**Calculated values: minimum direct gaps of crystals of space group I-42d**

For 11 crystals of space group I-42d I calculated minimum direct gaps with AM05. The runs were done in Quantum ESPRESSO, and the results are in the table. All calculations use structures relaxed previously with PBEsol. Mean atomic mass comes from the formula alone, not from the calculations.

| crystal | minimum direct gap (eV) | mean atomic mass (u) |
|---|---|---|
| MgSiSb2 | 0.960 | 74.0 |
| MgSiAs2 | 1.149 | 50.6 |
| MgSiP2 | 1.184 | 28.6 |
| TiS2 | 1.761 | 37.3 |
| SnS2 | 1.803 | 60.9 |
| ZrS2 | 2.201 | 51.8 |
| SnO2 | 2.380 | 50.2 |
| Zn2SiO4 | 2.854 | 31.8 |
| MgSiN2 | 3.573 | 20.1 |
| GeO2 | 4.088 | 34.9 |
| SiO2 | 5.904 | 20.0 |

Minimum direct gap and mean atomic mass run against each other here: a larger minimum direct gap mostly comes with a lower mean atomic mass. SnO2 goes against this: its minimum direct gap is larger than that of MgSiP2 (2.380 eV against 1.184 eV), yet its mean atomic mass is higher (50.2 u against 28.6 u). Another case of this kind concerns SnS2 and MgSiAs2. Of the two, SnS2 has the larger minimum direct gap, 1.803 eV as opposed to 1.149 eV, whereas its mean atomic mass is higher: 60.9 u against 50.6 u for MgSiAs2. 4 of the crystals contain oxygen. Their mean minimum direct gap is 3.806 eV, compared with 1.804 eV for the rest.